# Computed values for crystals that contain silicon: elastic constant C13, elastic constant C44 and density

For 12 crystals that contain silicon we have calculated the elastic constant C13, elastic constant C44 and density with PET-OMat-S, using UPET, and the results are collected in the following table.

```
crystal             C13 (GPa)  C44 (GPa)  density (g/cm³)
Mg2SiGeO6 (R3)          72.41       83.3              4.3
NbAlSiC (P-3m1)         70.80        4.2              4.8
BaCaSi4 (P-3m1)         29.63       45.2              3.4
Mn4Co2SiGe (P-4m2)     154.70      134.2              7.9
LiRu3Si2 (P6/mmm)      135.63       93.2              6.4
Ta5SiB2 (I4/mcm)       143.53      192.2             14.0
CeNi2SiGe (I4mm)        91.29       51.4              7.4
Ti3Co3Si2Ge (P-6)      133.78      112.5              6.3
Co6SiGe (P4/mmm)       154.67      106.5              8.6
Na2Al2SiPb (P4mm)       18.95       15.6              3.9
SiGeSn2 (P-4m2)         33.09       39.4              4.8
EuGaNi2Si (I4mm)        84.13       48.9              7.4
```

The highest density in the table belongs to Ta5SiB2 (14.0 g/cm³), the lowest to BaCaSi4 (3.4 g/cm³). A higher density mostly goes together with a higher elastic constant C13 in this table, although some crystals depart from this. Compare Ta5SiB2 with Mn4Co2SiGe. The density is 14.0 g/cm³ for Ta5SiB2 and 7.9 g/cm³ for Mn4Co2SiGe, so that of Ta5SiB2 is higher. Even so, the elastic constant C13 of Ta5SiB2, 143.53 GPa, is lower than that of Mn4Co2SiGe, 154.70 GPa.